## Calculated outward shift of the neighbours and maximum shift of a host atom of point defects in crystals that contain tantalum

We calculated the outward shift of the neighbours and maximum shift of a host atom of 10 point defects in crystals that contain tantalum. The method was SevenNet-l3i5. The calculations ran in SevenNet.

```json
[
  {"crystal": "TaNbN2", "crystal structure": "Pm", "defect": "N vacancy (site 3 of 6), cell of 23 atoms", "mean outward shift of neighbours (Å)": 0.02, "max. shift of a host atom (Å)": 0.051},
  {"crystal": "TaNb3P4", "crystal structure": "C2", "defect": "Nb-on-Ta antisite, cell of 32 atoms", "mean outward shift of neighbours (Å)": 0.01, "max. shift of a host atom (Å)": 0.016},
  {"crystal": "LiTaO3", "crystal structure": "R3c", "defect": "O vacancy, cell of 39 atoms", "mean outward shift of neighbours (Å)": 0.11, "max. shift of a host atom (Å)": 0.214},
  {"crystal": "Ta2O5", "crystal structure": "Cmmm", "defect": "O vacancy (site 1 of 3), cell of 27 atoms", "mean outward shift of neighbours (Å)": 0.07, "max. shift of a host atom (Å)": 0.226},
  {"crystal": "TaNbVN3", "crystal structure": "P3m1", "defect": "N vacancy (next to 3 Nb and 3 V), cell of 23 atoms", "mean outward shift of neighbours (Å)": 0.08, "max. shift of a host atom (Å)": 0.147},
  {"crystal": "TaNb5N6", "crystal structure": "Pmm2", "defect": "Ta-on-Nb antisite (site 1 of 3), cell of 24 atoms", "mean outward shift of neighbours (Å)": -0.02, "max. shift of a host atom (Å)": 0.026},
  {"crystal": "LaTaO4", "crystal structure": "C2/c", "defect": "La vacancy, cell of 23 atoms", "mean outward shift of neighbours (Å)": 0.24, "max. shift of a host atom (Å)": 0.744},
  {"crystal": "TaWMoP3", "crystal structure": "P3m1", "defect": "Ta-on-W antisite, cell of 24 atoms", "mean outward shift of neighbours (Å)": 0.03, "max. shift of a host atom (Å)": 0.099},
  {"crystal": "TaNb3O8", "crystal structure": "Cmmm", "defect": "Nb vacancy (site 1 of 2), cell of 23 atoms", "mean outward shift of neighbours (Å)": 0.16, "max. shift of a host atom (Å)": 0.323},
  {"crystal": "Na2TaNbO6", "crystal structure": "R-3", "defect": "Na-on-Nb antisite, cell of 40 atoms", "mean outward shift of neighbours (Å)": 0.18, "max. shift of a host atom (Å)": 0.375}
]
```

The outward shift of the neighbours ranges from -0.02 Å for the Ta-on-Nb antisite in TaNb5N6 to 0.24 Å for the La vacancy in LaTaO4. As a rule, a larger maximum shift of a host atom goes with a larger outward shift of the neighbours in this table. The tendency does not hold for the O vacancy in Ta2O5 and the O vacancy in LiTaO3. The maximum shift of a host atom of the O vacancy in Ta2O5 is 0.226 Å, that of the O vacancy in LiTaO3 is 0.214 Å. The outward shift of the neighbours of the O vacancy in Ta2O5 is 0.07 Å, that of the O vacancy in LiTaO3 is 0.11 Å, so it is smaller for the O vacancy in Ta2O5. 5 crystals in the table contain oxygen. Their mean outward shift of the neighbours is 0.15 Å. The mean for the others is 0.02 Å.